For 8 crystals of space group P6_3/mcm that contain germanium, we calculated the mean nearest-neighbour distance and lattice parameter c with PBEsol, using VASP. The results are collected in the table below.

```
crystal	mean nearest-neighbour distance (Å)	c (Å)
Ti2V3Ge3	2.490	5.047
Ti5Ge3	2.568	5.150
Ti2Nb3Ge3	2.615	5.132
Hf3Ti2Ge3	2.680	5.282
Zr3Ti2Ge3	2.708	5.336
Sc5Ge3	2.741	5.821
Zr5Ge3	2.748	5.552
La5Ge3	3.105	6.761
```

Of all entries, La5Ge3 shows the largest lattice parameter c and Ti2V3Ge3 the smallest, at 6.761 Å and 5.047 Å respectively. Crystals with a larger lattice parameter c tend to have a larger mean nearest-neighbour distance as well, although the trend is not strict. Ti5Ge3 runs against this trend. Its lattice parameter c is larger than that of Ti2Nb3Ge3 (5.150 Å against 5.132 Å), yet its mean nearest-neighbour distance is smaller (2.568 Å against 2.615 Å). Taking only the 5 crystals that contain titanium, the mean lattice parameter c comes to 5.189 Å. Over all other entries it is 6.045 Å.